Computed ionisation energy, mean nearest-neighbour distance and band gap of sheets that contain tin

Below are 8 sheets that contain tin. For each one, the table shows the ionisation energy, mean nearest-neighbour distance and band gap that come out of our r2SCAN+D3(BJ) calculations in VASP.

```
crystal                  form  ionisation energy (eV)  mean nearest-neighbour distance (Å)  band gap (eV)
SnF4                 4 layers                   11.33                                1.952           4.20
Sn3S2O4          single layer                    7.83                                2.192           3.39
BaSnF4           single layer                    5.92                                2.323           4.58
PtSnS4               2 layers                    6.32                                2.422           1.26
PtSn2S6              2 layers                    6.59                                2.464           1.72
HfSnS4               2 layers                    6.91                                2.542           0.64
SnS2      parallel, S over Sn                    7.07                                2.567           1.76
SnSe2    parallel, Se over Sn                    6.31                                2.711           0.88
```

If we scan the mean nearest-neighbour distance column, SnSe2 comes out on top and SnF4 ends up at the bottom. The table shows a clear tendency. Crystals whose band gap is larger mostly have a mean nearest-neighbour distance that is smaller. One exception shows up with SnS2 and PtSnS4: SnS2 has the larger band gap (1.76 eV against 1.26 eV), and still its mean nearest-neighbour distance is larger, 2.567 Å against 2.422 Å.